**Memo on minimum direct gap, effective electron mass and effective hole mass of crystals that contain germanium**

Below are the minimum direct gap, effective electron mass and effective hole mass for 12 crystals that contain germanium. All values come from PBEsol calculations that I ran in VASP.

```
crystal        structure  minimum direct gap (eV)  electron mass (mₑ)  hole mass (mₑ)
SiGe2PbO8           P3m1                      1.2               0.426           3.295
GeSnO4              P312                      2.5               0.453           3.251
HfSi2GeO8           Pmmm                      1.8               0.522           1.796
Ti2GeSnO8           Pmmm                      1.4               0.515           1.628
HfSi2GeO8            P-1                      2.7               0.467           1.550
Mg3CdSi2Ge2N8         P1                      2.8               0.285           1.161
Ge3N2O3           Cmc2_1                      1.4               0.205           0.946
Ag2GePbSe4           I-4                      1.0               0.401           0.580
Y2Ge2Te5           P-3m1                      0.9               0.173           0.516
SiGe5               P2_1                      0.6               0.109           0.256
Cd2Ag4GeSnS8          Pm                      0.4               0.088           0.230
GePbC2             P-4m2                      0.4               0.063           0.120
```

Sorting the table by effective electron mass puts most crystals in a similar order by effective hole mass, so a larger effective electron mass usually means a larger effective hole mass. I find that Ti2GeSnO8 and SiGe2PbO8 break the tendency. Ti2GeSnO8 has the larger effective electron mass (0.515 mₑ to 0.426 mₑ), while its effective hole mass, 1.628 mₑ, is smaller than that of SiGe2PbO8, 3.295 mₑ. Of all entries, HfSi2GeO8 (Pmmm) shows the largest effective electron mass (0.522 mₑ), while GePbC2 shows the smallest effective electron mass (0.063 mₑ).